Calculated Poisson's ratio, shear modulus and lattice thermal conductivity at 300 K of crystals of space group P3m1

For 7 crystals of space group P3m1, we calculated the Poisson's ratio, shear modulus and lattice thermal conductivity at 300 K with r2SCAN, using VASP, and the results are collected in the table below. The mean atomic mass listed here is fixed by the formula and is therefore not an outcome of the calculations.

```
crystal     Poisson's ratio  shear modulus (GPa)  mean atomic mass (u)  lattice thermal conductivity at 300 K (W/(m K))
Si5Ge                0.2098                 67.5                    36                                            73.86
Mg2SeS               0.3436                 19.2                    40                                            19.64
Si5Sn                0.2207                 57.0                    43                                            48.94
GaB2SbAs2            0.1922                 75.3                    60                                            50.06
AlGa2SbAs2           0.2410                 41.2                    73                                            26.26
In2AsP               0.2857                 31.2                    84                                            39.40
AlIn2Sb3             0.2750                 25.4                   104                                            13.67
```

There is a broad tendency for the shear modulus to be lower in crystals whose Poisson's ratio is higher. The trend does not hold for In2AsP and AlIn2Sb3. Although the Poisson's ratio of In2AsP, 0.2857, is higher than that of AlIn2Sb3, 0.2750, its shear modulus is higher, at 31.2 GPa against 25.4 GPa. The highest Poisson's ratio in the table belongs to Mg2SeS (0.3436), and the lowest belongs to GaB2SbAs2 (0.1922).